**Results for density of states near the Fermi level, Fermi velocity and mean nearest-neighbour distance of crystals that contain silver**

The table lists the density of states near the Fermi level, Fermi velocity and mean nearest-neighbour distance of 8 crystals that contain silver, as calculated with WC in SIESTA. It should be kept in mind that the mean atomic mass is given by the formula alone.

```
crystal,structure,DOS within 0.2 eV of the Fermi level (states/eV per atom),mean atomic mass (u),mean Fermi velocity (×10⁵ m/s),mean nearest-neighbour distance (Å)
Cu3Ag,I4/mmm,0.282,75,11.301,2.621
Li2InAg,F-43m,0.318,59,10.482,2.817
Li2Ag,P6/mmm,0.361,41,8.120,2.627
Li3Ag,Fm-3m,0.384,32,7.346,2.759
InAgBi,Imm2,0.432,144,9.205,3.106
Ta2AgAu,Pmmm,0.760,167,4.928,2.854
ScAg,CsCl type,0.820,76,4.481,2.929
Nb3Ag,Cu3Au type,1.286,97,3.775,2.912
```

A tendency is seen for the mean nearest-neighbour distance to rise with the density of states near the Fermi level: a higher density of states near the Fermi level mostly goes with a larger mean nearest-neighbour distance. One exception is given by Nb3Ag, whose density of states near the Fermi level (1.286 states/eV per atom) is higher than that of InAgBi (0.432 states/eV per atom) while its mean nearest-neighbour distance (2.912 Å) is smaller than that of InAgBi (3.106 Å). For InAgBi a mean nearest-neighbour distance of 3.106 Å was obtained, the largest in the set, and for Cu3Ag one of 2.621 Å, the smallest.